# Nitrogen vacancies: maximum atomic spin moment and maximum gap near the Fermi level

The table below lists the maximum atomic spin moment and maximum gap near the Fermi level of 12 nitrogen vacancies, calculated with r2SCAN in the unnamed plane-wave code. All structures had been relaxed with PBE before these calculations were made.

```
crystal      crystal structure                                               defect  max. spin moment of an atom (μB)  max. gap near the Fermi level (eV)
LaSc3N4                   Cmmm  N vacancy (next to 2 La and 4 Sc), cell of 31 atoms                              0.04                                 0.6
Y2Sc3InN6                   Pm            N vacancy (site 6 of 6), cell of 35 atoms                              0.07                                 1.0
Ti2N2O                  Cmc2_1                          N vacancy, cell of 29 atoms                              0.13                                 1.1
ZrTiN2O                     Cc            N vacancy (site 1 of 2), cell of 29 atoms                              0.30                                 1.1
Zn2GeSnN4                   Pc            N vacancy (site 4 of 4), cell of 31 atoms                              0.09                                 1.3
Ge3N4                   P6_3/m            N vacancy (site 1 of 2), cell of 41 atoms                              0.05                                 1.4
Si9Ge3N16                   P1           N vacancy (site 3 of 16), cell of 27 atoms                              0.10                                 1.5
Y2AlGa2InN6                 P1            N vacancy (site 4 of 6), cell of 35 atoms                              0.08                                 1.6
TaAlN2O                     Cc  N vacancy (next to 1 Al and 2 Ta), cell of 39 atoms                              0.09                                 1.6
MgZnSi2N4                 P2_1            N vacancy (site 1 of 4), cell of 31 atoms                              0.07                                 1.7
Al3Ga2InN6                  P1            N vacancy (site 4 of 6), cell of 35 atoms                              0.08                                 1.9
ZnAl6SiN8                   Pm            N vacancy (site 6 of 6), cell of 31 atoms                              0.08                                 2.2
```

The maximum gap near the Fermi level is largest for the N vacancy in ZnAl6SiN8 and smallest for the N vacancy in LaSc3N4, at 2.2 eV and 0.6 eV respectively. The maximum gap near the Fermi level and the maximum atomic spin moment show no clear relation in this table.